## Table of electron affinity, band gap and ionisation energy for films that contain aluminium

This table contains 13 films that contain aluminium with their electron affinity, band gap and ionisation energy, calculated with r2SCAN in VASP.

```json
[
  {"crystal": "Al2B3As5(100)", "crystal structure": "C2", "film": "4.1 Å", "electron affinity (eV)": 4.255, "band gap (eV)": 0.478, "ionisation energy (eV)": 4.73},
  {"crystal": "Al2InSb3(11-20)", "crystal structure": "P3m1", "film": "8.9 Å", "electron affinity (eV)": 3.955, "band gap (eV)": 1.062, "ionisation energy (eV)": 5.02},
  {"crystal": "Al3Ga2Sb4P(11-20)", "crystal structure": "R3m", "film": "6.4 Å", "electron affinity (eV)": 4.787, "band gap (eV)": 0.360, "ionisation energy (eV)": 5.15},
  {"crystal": "Li3AlGa2Se3S3(010)", "crystal structure": "Cm", "film": "5.5 Å", "electron affinity (eV)": 3.235, "band gap (eV)": 2.059, "ionisation energy (eV)": 5.29},
  {"crystal": "Al2GaInSbAs3(010)", "crystal structure": "Cm", "film": "6.2 Å", "electron affinity (eV)": 4.721, "band gap (eV)": 0.582, "ionisation energy (eV)": 5.30},
  {"crystal": "AlGa4As5(11-20)", "crystal structure": "R3m", "film": "8.0 Å", "electron affinity (eV)": 3.971, "band gap (eV)": 1.335, "ionisation energy (eV)": 5.31},
  {"crystal": "Al4SbAsP2(11-20)", "crystal structure": "R3m", "film": "8.1 Å", "electron affinity (eV)": 4.174, "band gap (eV)": 1.204, "ionisation energy (eV)": 5.38},
  {"crystal": "Al5SbAs3P(010)", "crystal structure": "Cm", "film": "6.1 Å", "electron affinity (eV)": 4.985, "band gap (eV)": 0.476, "ionisation energy (eV)": 5.46},
  {"crystal": "GaAlAs2(100)", "crystal structure": "Pmn2_1", "film": "6.1 Å", "electron affinity (eV)": 4.853, "band gap (eV)": 0.624, "ionisation energy (eV)": 5.48},
  {"crystal": "ZnAlSbTe(11-20)", "crystal structure": "R3m", "film": "4.3 Å", "electron affinity (eV)": 3.377, "band gap (eV)": 2.122, "ionisation energy (eV)": 5.50},
  {"crystal": "LaAlO3(11-20)", "crystal structure": "R-3c", "film": "5.4 Å", "electron affinity (eV)": 1.764, "band gap (eV)": 4.166, "ionisation energy (eV)": 5.93},
  {"crystal": "AlInP2(110)", "crystal structure": "I-42d", "film": "4.0 Å", "electron affinity (eV)": 3.597, "band gap (eV)": 2.405, "ionisation energy (eV)": 6.00},
  {"crystal": "Al3In2P5(11-20)", "crystal structure": "R3m", "film": "4.0 Å", "electron affinity (eV)": 3.593, "band gap (eV)": 2.440, "ionisation energy (eV)": 6.03}
]
```

Crystals with a higher ionisation energy tend to have a larger band gap. One exception: ionisation energy is 5.46 eV for Al5SbAs3P(010) and 5.02 eV for Al2InSb3(11-20), while band gap is 0.476 eV for Al5SbAs3P(010) and 1.062 eV for Al2InSb3(11-20), so the band gap of Al5SbAs3P(010) is smaller despite its higher ionisation energy. With ionisation energy values of 5.46 eV and 5.50 eV, Al5SbAs3P(010) and ZnAlSbTe(11-20) are close in ionisation energy. Their band gap differs clearly: 0.476 eV against 2.122 eV. Ionisation energy ranges from 4.73 eV for Al2B3As5(100) to 6.03 eV for Al3In2P5(11-20).